Using SevenNet-l3i5 in SevenNet 0.13.0, we calculated the mean nearest-neighbour distance and maximum zone-centre phonon frequency without LO shift of 16 crystals of space group P4/mmm, and the results are collected in the table below.

```
crystal     mean nearest-neighbour distance (Å)  max. phonon at Γ, no LO shift (cm⁻¹)
VCrN2                                      2.04                                   512
ScAlIn2O6                                  2.04                                   792
Ti2SnPbO6                                  2.14                                   679
RbLiTa2O6                                  2.17                                   851
LiLaTa2O6                                  2.17                                   691
CsInSn2O6                                  2.21                                   801
Hf3SnPb2O9                                 2.24                                   715
Sr2NbBiO6                                  2.26                                   677
BaCaPb2O6                                  2.32                                   602
Ca3CdO4                                    2.39                                   465
Fe8Co7Pt                                   2.41                                   364
CaZr2SnS6                                  2.69                                   432
Mg3Ag2P2Se                                 2.69                                   303
Ti2SnPbSe6                                 2.70                                   241
Ca2ZnCdS4                                  2.77                                   290
NiPd2Sn                                    2.80                                   207
```

RbLiTa2O6 has the highest maximum zone-centre phonon frequency without LO shift in the table, 851 cm⁻¹, and NiPd2Sn the lowest maximum zone-centre phonon frequency without LO shift, 207 cm⁻¹. The maximum zone-centre phonon frequency without LO shift and the mean nearest-neighbour distance pull in opposite directions for most of these crystals, a higher maximum zone-centre phonon frequency without LO shift generally coming with a smaller mean nearest-neighbour distance. One pair that breaks the pattern is Hf3SnPb2O9 and VCrN2. Although Hf3SnPb2O9 has a higher maximum zone-centre phonon frequency without LO shift (715 cm⁻¹, compared with 512 cm⁻¹ for VCrN2), its mean nearest-neighbour distance is larger (2.24 Å, compared with 2.04 Å). If the table is split in two, the 9 crystals that contain oxygen average 697 cm⁻¹ in maximum zone-centre phonon frequency without LO shift, while the remaining ones average 336 cm⁻¹. Not all of these crystals have necessarily been made, and calculations like these cannot show whether they can be. Some exist only in theory.